### Crystals of space group I4_1/amd: formation energy and mean nearest-neighbour distance

We calculated the formation energy and mean nearest-neighbour distance of 17 crystals of space group I4_1/amd with MACE-MPA-0, using MACE. The values are collected below. The column for mean atomic mass is taken from the formula of each crystal rather than calculated.

| crystal | mean atomic mass (u) | formation energy (eV/atom) | mean nearest-neighbour distance (Å) |
|---|---|---|---|
| ScGaN2 | 35.67 | -0.96 | 2.09 |
| TiTa | 114.41 | 0.07 | 2.83 |
| Al2Ni | 37.55 | -0.41 | 2.50 |
| CsNdO2 | 77.29 | -2.31 | 2.42 |
| NbSe2 | 83.62 | -0.58 | 2.56 |
| TiNb | 70.39 | 0.04 | 2.84 |
| NbMoN2 | 54.22 | -0.47 | 2.15 |
| FeCu | 59.70 | 0.16 | 2.55 |
| TcO2 | 43.00 | -1.38 | 1.98 |
| HfSiSe4 | 87.08 | -0.68 | 2.37 |
| NaReO4 | 45.53 | -1.95 | 1.86 |
| Sc2O | 35.30 | -2.06 | 2.23 |
| SiO2 | 20.03 | -2.72 | 1.78 |
| CrB | 31.40 | -0.54 | 1.96 |
| GeO2 | 34.88 | -1.73 | 1.89 |
| YPO4 | 30.65 | -3.20 | 1.69 |
| GdNbO4 | 52.36 | -3.18 | 1.95 |

There is a general tendency for the mean nearest-neighbour distance to be larger in crystals where the formation energy is higher. CrB goes against this tendency. Its formation energy is higher than that of CsNdO2 (-0.54 eV/atom against -2.31 eV/atom), yet its mean nearest-neighbour distance is smaller (1.96 Å against 2.42 Å). The mean formation energy is -2.32 eV/atom for the 8 crystals that contain oxygen and -0.37 eV/atom for all others.